## Computed Fermi velocity and density of states near the Fermi level for a set of crystals of three elements

This table shows the Fermi velocity and density of states near the Fermi level of 11 crystals of three elements. None of the values is measured: all were calculated in SIESTA with vdW-DF-C09. These calculations start from structures that had been relaxed with PBEsol, not with the method used for the values themselves.

```
crystal  structure  mean Fermi velocity (×10⁵ m/s)  DOS within 0.2 eV of the Fermi level (states/eV per atom)
TiNi2Sb    Heusler                            4.02                                                       0.53
Al2NiAg        R3m                            5.59                                                       0.45
Ti2CuRh     P4/mmm                            2.08                                                       1.15
ScNi2Sb    Heusler                            3.65                                                       0.48
CoCu2Ag      P-6m2                            4.27                                                       0.70
ZrNi2Sb    Heusler                            6.02                                                       0.37
Co2NiAg        R3m                            3.18                                                       0.94
Ti2SiGe       Cmmm                            3.83                                                       0.57
Ti2CuRu     P4/mmm                            2.67                                                       0.95
CaMgSi       P-6m2                            5.96                                                       0.48
HfNbC2      P4/mmm                            7.06                                                       0.30
```

- The Fermi velocity of HfNbC2, 7.06 ×10⁵ m/s, is the highest in the table, while that of Ti2CuRh, 2.08 ×10⁵ m/s, is the lowest.
- If we compare the Fermi velocity with the density of states near the Fermi level, we see a general tendency for a higher Fermi velocity to come with a lower density of states near the Fermi level.
- The tendency is not without exceptions. Compare CoCu2Ag with ScNi2Sb: the Fermi velocity of CoCu2Ag, 4.27 ×10⁵ m/s, is higher than the 3.65 ×10⁵ m/s of ScNi2Sb, and yet the density of states near the Fermi level of CoCu2Ag, 0.70 states/eV per atom, is higher than that of ScNi2Sb, 0.48 states/eV per atom.